**Crystals that contain selenium: Poisson's ratio, formation energy, bulk modulus and elastic constant C33**

The following table gives Poisson's ratio, formation energy, bulk modulus and elastic constant C33 for 9 crystals that contain selenium. The values were obtained from PBE+D3(BJ) calculations performed with the unnamed code.

```
crystal             Poisson's ratio  formation energy (eV/atom)  bulk modulus (GPa)  C33 (GPa)
Ta2Mo2TeSe7 (P3m1)            0.249                       -0.68                52.4       64.8
MoSeS (P-6m2)                 0.202                       -0.84                58.6       64.5
GaInSe2 (P6_3mc)              0.259                       -0.49                28.2       37.5
Re2TeSe2S (P3m1)              0.274                       -0.10                50.5       74.6
Re2TeSe3 (P-3m1)              0.212                       -0.01                41.6       71.6
Mo2TeSeS2 (R3m)               0.216                       -0.71                59.7       64.2
GaTlTeSe (P-6m2)              0.280                       -0.22                26.2       40.8
Mo4Te3Se3S2 (P3m1)            0.201                       -0.57                54.3       67.5
Ti4Te3Se3S2 (P3m1)            0.373                       -0.92                37.8       45.0
```

The Poisson's ratio ranges from 0.201 for Mo4Te3Se3S2 to 0.373 for Ti4Te3Se3S2. The table shows bulk modulus and Poisson's ratio moving in opposite directions: where the bulk modulus is higher, the Poisson's ratio is mostly lower. The tendency does not hold for Ta2Mo2TeSe7 and Re2TeSe3. Although Ta2Mo2TeSe7 has a higher bulk modulus (52.4 GPa, against 41.6 GPa for Re2TeSe3), its Poisson's ratio of 0.249 is higher than the 0.212 of Re2TeSe3. A mean Poisson's ratio of 0.217 is found for the 4 entries that contain molybdenum, as against 0.280 for the others.